The table below collects the calculated mean nearest-neighbour distance, longitudinal speed of sound, Young's modulus and transverse speed of sound of 7 crystals that contain zirconium, obtained with r2SCAN in the unnamed plane-wave code.

| crystal | structure | mean nearest-neighbour distance (Å) | longitudinal speed of sound (km/s) | Young's modulus (GPa) | transverse speed of sound (km/s) |
|---|---|---|---|---|---|
| Zr4C3N | Pm-3m | 2.34 | 8.5 | 438.51 | 5.240 |
| Zr3HfSi8 | Cm | 2.56 | 6.8 | 237.80 | 4.197 |
| La4Zr3HfO14 | R-3m | 2.16 | 6.7 | 231.02 | 3.737 |
| Ba2ZrHfO6 | P4/mmm | 2.26 | 6.5 | 260.06 | 3.810 |
| ZrTaSi2 | R-3m | 2.61 | 5.5 | 165.72 | 2.915 |
| Zr3Te2Se | Cmcm | 2.83 | 5.0 | 150.00 | 2.853 |
| BaZrAg2Te4 | Cmm2 | 2.84 | 2.5 | 25.84 | 1.330 |

With 2.84 Å, BaZrAg2Te4 has the largest mean nearest-neighbour distance in the table, and La4Zr3HfO14 has the smallest, at 2.16 Å. In general, a larger mean nearest-neighbour distance goes with a lower Young's modulus, though not in every case. Against this tendency, Zr4C3N has a larger mean nearest-neighbour distance than La4Zr3HfO14 (2.34 Å against 2.16 Å) but a higher Young's modulus (438.51 GPa against 231.02 GPa).